# Ionisation energy and band gap computed for films with (001) faces

For 11 films with (001) faces, ionisation energy and band gap were computed at the PBE level with SIESTA, as listed below. All geometries come from a prior relaxation with PBEsol.

```
crystal         crystal structure    film  ionisation energy (eV)  band gap (eV)
HfTiO4(001)                  P2_1  10.2 Å                    3.93          2.785
Na4SnS4(001)              P-42_1c   3.5 Å                    5.33          2.289
La2CdSnO6(001)             P2_1/c   6.0 Å                    5.38          2.245
TaNO(001)                    C2/m  12.8 Å                    5.92          1.646
ScTaO4(001)                  C2/m  13.0 Å                    6.57          3.489
ZrO2(001)                  P2_1/c  10.4 Å                    6.84          3.507
YNbO4(001)                   P2/c   7.9 Å                    6.93          3.523
BiVO4(001)                 I4_1/a   8.7 Å                    6.94          1.974
AlHO2(001)                   Pa-3   9.5 Å                    6.98          4.316
ZrGeO4(001)                I4_1/a  10.5 Å                    7.32          3.744
ZnSnO3(001)                  C2/m  22.6 Å                    7.53          1.704
```

AlHO2(001) has the largest band gap in the table, 4.316 eV, and TaNO(001) the smallest, 1.646 eV. No clear relation between band gap and ionisation energy appears in this table.